### Crystals that contain oxygen: band gaps

The values of band gaps in the table come from WC calculations in GPAW on 11 crystals that contain oxygen. Before these calculations, we relax the crystal structures with PBEsol. Unlike the other columns, the mean atomic mass depends only on the formula.

| crystal | mean atomic mass (u) | band gap (eV) |
|---|---|---|
| LiGaCo2O4 (C2/m) | 32.32 | 0.0 |
| LaLuCO (R3m) | 85.47 | 0.0 |
| LiNiO2 (R-3m) | 24.41 | 0.0 |
| In2O3 (C2/m) | 55.53 | 0.9 |
| WSnO5 (Pmc2_1) | 54.65 | 1.2 |
| SnO2 (P3_221) | 50.24 | 1.7 |
| Hf3SiO8 (P2/m) | 57.63 | 2.9 |
| CaAs2O6 (P-31m) | 31.77 | 3.6 |
| SrCaHf2O6 (P4/mmm) | 58.07 | 3.6 |
| SrHfO3 (P4/mbm) | 62.82 | 3.7 |
| HfSi3O8 (R3m) | 32.56 | 4.7 |

Despite a similar mean atomic mass, 32.32 u for LiGaCo2O4 and 32.56 u for HfSi3O8, the two differ clearly in the band gap: 0.0 eV against 4.7 eV. We find no clear link between the mean atomic mass and the band gap in this set. For the 4 crystals that contain hafnium, the mean band gap is 3.7 eV, while the remaining crystals average 1.1 eV.

WC usually gives band gaps smaller than those found in measurements.